Calculated minimum optical phonon frequency, maximum zone-centre phonon frequency without LO shift and lattice parameter a of crystals of space group R3 that contain oxygen

I've put the minimum optical phonon frequency, maximum zone-centre phonon frequency without LO shift and lattice parameter a of 13 crystals of space group R3 that contain oxygen into the table below. The figures come from SevenNet-l3i5 calculations run in SevenNet. The mean atomic mass isn't a calculated result, of course: it follows directly from the formula.

```
crystal,min. optical phonon at Γ (cm⁻¹),"max. phonon at Γ, no LO shift (cm⁻¹)",mean atomic mass (u),a (Å)
MgZnSi2O6,152.2,749,24.18,4.793
SiGeSn2O6,104.3,708,43.41,4.892
NaTa2HO6,-1415.4,1188,48.19,5.147
ScAlO3,191.5,677,23.99,5.199
MgHgGeSnO6,77.7,612,51.22,5.321
LaScTiAlO6,114.7,659,35.47,5.347
NaNb2HO6,-1600.3,1316,30.58,5.389
LuAlIn2O6,127.4,619,52.76,5.410
Ga2InBiO6,103.8,593,55.92,5.410
LiTa2AgO6,70.6,886,57.27,5.426
LuGaIn2O6,116.7,600,57.03,5.456
Na2Ta2S3O3,-54.9,718,55.21,6.029
Nb2Ag2Se3O3,-30.8,602,68.65,6.300
```

Nb2Ag2Se3O3 has the largest lattice parameter a in the table, at 6.300 Å, and MgZnSi2O6 the smallest, at 4.793 Å. In most cases a higher mean atomic mass goes with a larger lattice parameter a, although there are exceptions. NaTa2HO6 goes against this: its mean atomic mass is higher than that of NaNb2HO6 (48.19 u against 30.58 u), yet its lattice parameter a is smaller (5.147 Å against 5.389 Å). SiGeSn2O6 is another exception: its mean atomic mass is higher than that of ScAlO3 (43.41 u against 23.99 u), yet its lattice parameter a is smaller (4.892 Å against 5.199 Å). In the table, a negative phonon frequency stands for an imaginary one, which means the structure isn't stable in this form. Bear in mind that these calculations say nothing about whether every one of these crystals can be made. Some are known only as predictions.